Computed Fermi velocity, mean nearest-neighbour distance, density and density of states at the Fermi level for crystals of two elements

Calculations with PBE in the unnamed plane-wave code have now been completed for 12 crystals of two elements, and the table presents the resulting Fermi velocity, mean nearest-neighbour distance, density and density of states at the Fermi level.

```
crystal  structure  mean Fermi velocity (×10⁵ m/s)  mean nearest-neighbour distance (Å)  density (g/cm³)  DOS at the Fermi level (states/eV per atom)
ScSb     rock salt                           6.552                                2.944             5.43                                        0.174
RhBi     NiAs type                           5.960                                2.803            11.99                                        0.693
RhSn     NiAs type                           7.952                                2.701             9.41                                        0.361
TiSi2         Immm                           6.083                                2.644             4.06                                        0.466
CoTe     NiAs type                           3.684                                2.618             8.83                                        0.854
FeMo     CsCl type                           3.915                                2.605             9.26                                        0.886
CoSn     NiAs type                           4.727                                2.551             8.42                                        0.713
WSi2        P6/mmm                           8.048                                2.536             9.41                                        0.411
FeCo          Imma                           3.866                                2.484             8.35                                        0.657
Sn3C          P3m1                           5.058                                2.381             6.23                                        0.561
CoSi2     fluorite                           7.425                                2.320             4.97                                        0.350
TiC      rock salt                           5.692                                2.166             4.89                                        0.154
```

Where the Fermi velocity is higher, the density of states at the Fermi level is usually lower. This does not hold for WSi2 and TiC. The Fermi velocity is 8.048 ×10⁵ m/s for WSi2 and 5.692 ×10⁵ m/s for TiC, while the density of states at the Fermi level is 0.411 states/eV per atom and 0.154 states/eV per atom, so the density of states at the Fermi level of WSi2 is higher. Among all entries, the density of states at the Fermi level is highest for FeMo, with 0.886 states/eV per atom, and lowest for TiC, with 0.154 states/eV per atom.